## Computed density and density of states near the Fermi level of crystals that contain aluminium

This data set holds 16 crystals that contain aluminium with their density and density of states near the Fermi level, all calculated with rVV10 using Quantum ESPRESSO.

```
crystal            density (g/cm³)  DOS within 0.2 eV of the Fermi level (states/eV per atom)
Al3Pt2 (P-3m1)                 9.4                                                        0.2
AlB3As2N2 (Pmm2)               3.5                                                        0.2
AlAs2P (P-3m1)                 3.7                                                        0.2
Al2Cu (CdI2 type)              4.4                                                        0.3
AlCu (R-3m)                    5.4                                                        0.3
Al4Ni3Cu (R-3m)                5.8                                                        0.3
AlPt (CsCl type)              12.2                                                        0.3
AlBAs2 (P-3m1)                 4.1                                                        0.4
AlW3 (Pm-3n)                  15.2                                                        0.4
NbAlN2 (P3m1)                  5.0                                                        0.5
Al2B2SbN3 (P-6m2)              3.4                                                        0.5
V2AlC (P6_3/mmc)               4.8                                                        0.6
AlRu (CsCl type)               7.7                                                        0.8
Zr3Al (Pm-3n)                  5.8                                                        1.1
Ta3Al (Pm-3n)                 13.3                                                        1.4
V3Al (Pm-3n)                   5.4                                                        2.0
```

Across these crystals, the density of states near the Fermi level and the density varied without any clear relation to each other.